**Table of electron affinity and band gap for films with (10-10) faces**

For 10 films with (10-10) faces, I computed the electron affinity and band gap with VASP 6.6.1 at the revTPSS level, and the results are collected in the following table. The crystal structures were relaxed beforehand with a different method, PBEsol.

```
crystal                crystal structure                     film  electron affinity (eV)  band gap (eV)
Si(10-10)                       P6_3/mmc         13.3 Å, H-capped                    3.92           0.66
HgS(10-10)                        P6_3mc                    3.6 Å                    4.10           1.01
Cd3Te2S(10-10)                         –   12 Å, S at the surface                    4.23           1.29
Cd3Te2Se(10-10)                        –  12 Å, Se at the surface                    4.14           1.39
CdTe(10-10)                            –  12 Å, Te at the surface                    3.83           1.47
CdS(10-10)                      wurtzite                   14.3 Å                    4.36           1.55
ZnBe3Cd2Te3Se3(10-10)               P31m                   18.3 Å                    3.59           1.80
GeC(10-10)                      wurtzite         14.0 Å, H-capped                    1.95           2.43
AlN(10-10)                      wurtzite                    8.1 Å                    2.94           2.70
BeO(10-10)                      wurtzite                    9.3 Å                    1.18           5.89
```

BeO(10-10) has the largest band gap in the table, at 5.89 eV, while Si(10-10) has the smallest, at 0.66 eV. The table shows a general trend of smaller band gaps in crystals with larger electron affinities. CdS(10-10) does not fit this tendency: its electron affinity is larger than that of Si(10-10) (4.36 eV against 3.92 eV), yet its band gap is larger (1.55 eV against 0.66 eV).